Table of density, elastic constant C33 and elastic constant C11 for crystals of three elements

This table covers 10 crystals of three elements. Their density, elastic constant C33 and elastic constant C11 were obtained from calculations with PET-OMat-S in UPET.

| crystal | density (g/cm³) | C33 (GPa) | C11 (GPa) |
|---|---|---|---|
| Na6SiS (P-6m2) | 1.602 | 40.6 | 26.62 |
| Si2Ge3Sn3 (P3m1) | 4.792 | 103.8 | 83.27 |
| ZnSnS2 (R-3m) | 4.997 | 107.0 | 82.63 |
| In2CuRh (P4/mmm) | 9.615 | 113.7 | 103.26 |
| TiGa5Fe2 (I4/mmm) | 7.324 | 122.6 | 155.97 |
| Zn2Ga2C3 (R3m) | 5.765 | 178.0 | 184.09 |
| Zr2FeAu3 (R-3m) | 12.713 | 208.3 | 176.32 |
| Fe5Pd3Rh2 (P4/mmm) | 9.833 | 230.2 | 242.78 |
| TiTaW2 (P4/mmm) | 14.921 | 259.7 | 255.30 |
| Fe2CoPd (R3m) | 9.086 | 267.1 | 221.87 |

The density ranges from 1.602 g/cm³ for Na6SiS to 14.921 g/cm³ for TiTaW2. A higher elastic constant C33 tends to go with a higher density, although not in every case. Fe2CoPd has a higher elastic constant C33 than Zr2FeAu3 (267.1 GPa against 208.3 GPa), yet its density is lower, at 9.086 g/cm³ against 12.713 g/cm³.